# Table of ionisation energy, minimum direct gap and electron affinity for films that contain selenium

The ionisation energy, minimum direct gap and electron affinity given here for 8 films that contain selenium are results of PBEsol calculations run in Quantum ESPRESSO.

```
crystal            crystal structure    film  ionisation energy (eV)  minimum direct gap (eV)  electron affinity (eV)
Zn4SeS3(010)                      Cm   3.8 Å                    6.22                     3.04                     3.2
Zn3Cd2SeS4(11-20)                R3m   7.9 Å                    5.95                     1.88                     4.1
MgCd3Se3S(11-20)                 R3m  10.6 Å                    5.84                     1.54                     4.3
ZnHgSe2(11-20)                  P3m1   4.1 Å                    5.80                     1.98                     3.8
Sc2GeTe2Se2(010)                Imm2   5.7 Å                    5.01                     0.98                     4.3
Ge4TeSeS2(010)                    Cm   4.0 Å                    4.93                     1.00                     4.0
SnPbTeSe(11-20)                  R3m   4.4 Å                    4.67                     1.17                     3.6
Pb3TeSe2(110)                 I4/mmm   9.3 Å                    4.42                     0.54                     3.9
```

The minimum direct gap ranges from 0.54 eV for Pb3TeSe2(110) to 3.04 eV for Zn4SeS3(010). In general, the ionisation energy is higher where the minimum direct gap is larger. SnPbTeSe(11-20) and Sc2GeTe2Se2(010) are one exception to this tendency: SnPbTeSe(11-20) has the larger minimum direct gap (1.17 eV against 0.98 eV), yet its ionisation energy is lower (4.67 eV against 5.01 eV). For the 3 crystals that contain zinc, the mean minimum direct gap is 2.30 eV, against 1.05 eV for the rest.